The table below lists the mean nearest-neighbour distance, band gap and formation energy of 15 crystals of space group Cmc2_1 that contain oxygen. I calculated all values with r2SCAN in VASP.

```
crystal	mean nearest-neighbour distance (Å)	band gap (eV)	formation energy (eV/atom)
Y3AlO6	1.99	5.091	-3.80
LaY2AlO6	2.00	5.023	-3.76
LaTaO4	2.02	3.844	-3.56
ScTaO4	1.96	4.089	-3.36
Al2O3	1.72	4.961	-3.27
Hf3N2O3	2.05	3.763	-3.02
Li2SiO3	1.72	6.120	-2.78
BaSrSnO4	2.20	3.465	-2.65
Al4CO4	1.80	4.357	-2.57
B2O3	1.43	9.303	-2.57
MgZn3O4	1.97	1.834	-1.98
Li2SnO3	1.94	2.707	-1.97
MgZnCdO3	2.01	1.446	-1.91
MgZnCd2O4	2.03	1.012	-1.73
Ga4CO4	1.88	3.195	-1.54
```

Of all entries, Ga4CO4 has the highest formation energy, at −1.54 eV/atom, and Y3AlO6 the lowest, at −3.80 eV/atom. I see a tendency for formation energy and band gap to move in opposite directions, with some exceptions. Among the exceptions I count B2O3 and LaTaO4. Here the crystal with the higher formation energy, B2O3 (−2.57 eV/atom against −3.56 eV/atom), has the larger band gap (9.303 eV against 3.844 eV).